### Crystals of space group Fm-3m: calculated effective electron mass and band gap

The table below lists the calculated effective electron mass and band gap of 11 crystals of space group Fm-3m. All values were obtained with PBEsol in CP2K 2026.2. The crystal structures used here had been relaxed beforehand with a different method, r2SCAN.

```
crystal    electron mass (mₑ)  band gap (eV)
ZrTiPb2O6                0.69           2.16
MgPb2TeO6                0.46           2.27
K2WSnO6                  0.33           2.74
Sr2LiReO6                0.89           1.80
TiSnPb2O6                0.27           2.46
BaSrZr2O6                0.46           3.13
Li3YBr6                  0.42           2.93
Rb2SnBr6                 0.32           1.13
Cs2SnCl6                 0.58           2.65
Cs2SnBr6                 0.37           1.34
Sr2ZrPbO6                0.37           2.68
```

The values of the band gap span from 1.13 eV, found for Rb2SnBr6, to 3.13 eV, found for BaSrZr2O6. No clear connection between the effective electron mass and the band gap emerges from these values. The mean band gap is 1.80 eV among the 3 crystals that contain bromine and 2.49 eV among the rest.